## Crystals that contain hafnium: calculated density, volume per atom and formation energy

This table reports calculated density, volume per atom and formation energy for 8 crystals that contain hafnium. The calculations used PBEsol in GPAW.

| crystal | density (g/cm³) | volume per atom (Å³) | formation energy (eV/atom) |
|---|---|---|---|
| Hf2Nb2Si3Ge (Pm) | 8.97 | 16.196 | −0.686 |
| Hf3Co4Ni2Si6 (F222) | 8.91 | 13.140 | −0.808 |
| Zr2HfC3 (I4/mmm) | 8.75 | 12.554 | −0.964 |
| ScZr2Hf2AlN2 (P3m1) | 7.97 | 16.657 | −1.078 |
| ZrHfSe4 (P2_1/c) | 6.64 | 24.397 | −1.203 |
| CsLaHf2Se6 (P-6m2) | 6.96 | 26.288 | −1.327 |
| Cs4HfTiCl12 (R-3m) | 3.66 | 29.867 | −2.022 |
| Sr2ZrHfO6 (P4/mbm) | 6.59 | 13.626 | −3.396 |

In most cases, the density is higher where the formation energy is higher. Comparing ZrHfSe4 with CsLaHf2Se6 gives a counterexample. The formation energy of ZrHfSe4 (−1.203 eV/atom) exceeds that of CsLaHf2Se6 (−1.327 eV/atom), while the density of ZrHfSe4 (6.64 g/cm³) is lower than that of CsLaHf2Se6 (6.96 g/cm³). The lowest density in the table is that of Cs4HfTiCl12 (3.66 g/cm³), and the highest density is that of Hf2Nb2Si3Ge (8.97 g/cm³).